## Computed Fermi velocity and mean nearest-neighbour distance for crystals of space group P3m1

Using PBEsol as implemented in Quantum ESPRESSO, we computed the Fermi velocity and mean nearest-neighbour distance of 12 crystals of space group P3m1. The table below summarizes these values.

```
crystal  mean Fermi velocity (×10⁵ m/s)  mean nearest-neighbour distance (Å)
NbWMo                             7.699                                 2.74
CuSbTe2                           4.161                                 2.65
InAuSe2                           3.442                                 2.58
Pb2PH                             6.145                                 2.54
CuSbSe2                           4.021                                 2.46
Co2NiRh                           2.994                                 2.46
FeCo2Ni                           3.151                                 2.44
CuSbS2                            3.931                                 2.34
TaMoCN                            3.300                                 2.18
NbMoCN                            3.468                                 2.16
WMoC                              6.597                                 2.10
BSbN2                             4.469                                 1.74
```

Within this table, the mean nearest-neighbour distance and the Fermi velocity show no clear relation to each other. Going down the group in the series CuSbS2 3.931 ×10⁵ m/s, CuSbSe2 4.021 ×10⁵ m/s, CuSbTe2 4.161 ×10⁵ m/s, each replacement raises the Fermi velocity. The highest Fermi velocity in the table belongs to NbWMo (7.699 ×10⁵ m/s), and the lowest belongs to Co2NiRh (2.994 ×10⁵ m/s).